## Tantalum vacancies compared by density of states near the Fermi level, outward shift of the neighbours and defect formation energy

This table covers 15 tantalum vacancies. For each, it gives the density of states near the Fermi level, outward shift of the neighbours and defect formation energy, calculated with PBE in GPAW.

| crystal | crystal structure | defect | DOS within 0.4 eV of the Fermi level (states/eV per atom) | mean outward shift of neighbours (Å) | defect formation energy (eV) |
|---|---|---|---|---|---|
| TaGe2 | P6_222 | Ta vacancy, cell of 26 atoms | 0.3 | -0.056 | 2.07 |
| Ta10Si3Ge3 | Fmm2 | Ta vacancy (next to 2 Ge, 3 Si and 6 Ta), cell of 31 atoms | 0.4 | -0.050 | 2.62 |
| Ta2Si | antifluorite | Ta vacancy, cell of 23 atoms | 0.6 | -0.042 | 0.95 |
| Ta2VOs | Heusler | Ta vacancy, cell of 31 atoms | 0.9 | -0.033 | 4.41 |
| TaCu | R-3m | Ta vacancy, cell of 31 atoms | 0.8 | -0.032 | 2.23 |
| TaSiAs | P4/nmm | Ta vacancy, cell of 23 atoms | 0.3 | -0.031 | 3.12 |
| Ta2Nb2C3 | R3m | Ta vacancy (3-fold site), cell of 27 atoms | 0.5 | -0.011 | 4.35 |
| TiTaWC3 | Amm2 | Ta vacancy (site 1 of 2), cell of 23 atoms | 0.3 | 0.007 | 4.30 |
| Ta3NbC4 | P4/mmm | Ta vacancy (site 2 of 2), cell of 31 atoms | 0.3 | 0.031 | 4.27 |
| TiTa3C4 | Pmmm | Ta vacancy (site 1 of 2), cell of 31 atoms | 0.3 | 0.046 | 4.61 |
| TaNbC2 | R-3m | Ta vacancy, cell of 27 atoms | 0.3 | 0.048 | 4.10 |
| TaNb3C4 | P-6m2 | Ta vacancy, cell of 31 atoms | 0.4 | 0.058 | 4.58 |
| HfTaNbC3 | P3m1 | Ta vacancy, cell of 23 atoms | 0.3 | 0.060 | 5.77 |
| HfTaC2 | R-3m | Ta vacancy, cell of 31 atoms | 0.2 | 0.062 | 5.71 |
| TaC | zinc blende | Ta vacancy, cell of 31 atoms | 0.3 | 0.150 | 4.10 |

- The Ta vacancy in TaC has the largest outward shift of the neighbours, 0.150 Å. The Ta vacancy in TaGe2 has the smallest outward shift of the neighbours, -0.056 Å.
- Defect formation energy and outward shift of the neighbours mostly rise together. A higher defect formation energy usually comes with a larger outward shift of the neighbours.
- An exception is the Ta vacancy in TiTa3C4. Its defect formation energy of 4.61 eV is higher than the 4.10 eV of the Ta vacancy in TaC. Its outward shift of the neighbours of 0.046 Å is smaller than the 0.150 Å of the Ta vacancy in TaC.
- The Ta vacancy in Ta2VOs and the Ta vacancy in TaNbC2 also break the trend. The Ta vacancy in Ta2VOs has the higher defect formation energy (4.41 eV vs. 4.10 eV), yet its outward shift of the neighbours is smaller than that of the Ta vacancy in TaNbC2 (-0.033 Å vs. 0.048 Å).
- For the 9 crystals that contain carbon, the outward shift of the neighbours averages 0.050 Å. The remaining crystals average -0.041 Å.